The following table holds the elastic constant C11, formation energy and mean nearest-neighbour distance of 15 crystals of space group R3m. All values come from calculations with SevenNet-l3i5 in SevenNet.

| crystal | C11 (GPa) | formation energy (eV/atom) | mean nearest-neighbour distance (Å) |
|---|---|---|---|
| GePb2C | 58.5 | 0.9765 | 2.52 |
| CoCu2Ag | 218.2 | 0.2112 | 2.56 |
| GaIn3As2N2 | 99.4 | 0.0744 | 2.28 |
| Si3Ge5Sn2 | 105.3 | 0.0508 | 2.48 |
| CoNi2Cu2 | 322.6 | 0.0223 | 2.50 |
| Si3Ge7 | 120.9 | 0.0113 | 2.43 |
| AlAgAu | 107.8 | -0.1650 | 2.66 |
| Al2NiCu2 | 234.8 | -0.1652 | 2.53 |
| TiSi4C5 | 329.5 | -0.2032 | 1.91 |
| AlNiRhIr | 292.1 | -0.3262 | 2.49 |
| Cd5Se4S | 69.4 | -0.6303 | 2.65 |
| TiTa3NbC5 | 501.9 | -0.6839 | 2.22 |
| YAgTeS | 63.3 | -1.0680 | 2.84 |
| Zr2HfCrN4 | 326.9 | -1.3409 | 2.20 |
| ZrHf4CN4 | 430.4 | -1.6509 | 2.26 |

The table shows a tendency for the elastic constant C11 to decrease as the mean nearest-neighbour distance increases. A comparison of Al2NiCu2 and GaIn3As2N2 runs against this tendency. Al2NiCu2 has the larger mean nearest-neighbour distance of the two (2.53 Å against 2.28 Å), while its elastic constant C11 (234.8 GPa) is higher than that of GaIn3As2N2 (99.4 GPa). Another exception concerns AlAgAu and GePb2C. The mean nearest-neighbour distance of AlAgAu reaches 2.66 Å, while that of GePb2C is 2.52 Å, but the elastic constant C11 of AlAgAu is higher at 107.8 GPa compared with 58.5 GPa for GePb2C. Averaging over the 3 crystals that contain germanium, we obtain an elastic constant C11 of 94.9 GPa. The remaining crystals average 249.7 GPa.

These results say nothing about whether all the crystals can be made. Some of them have never left the page.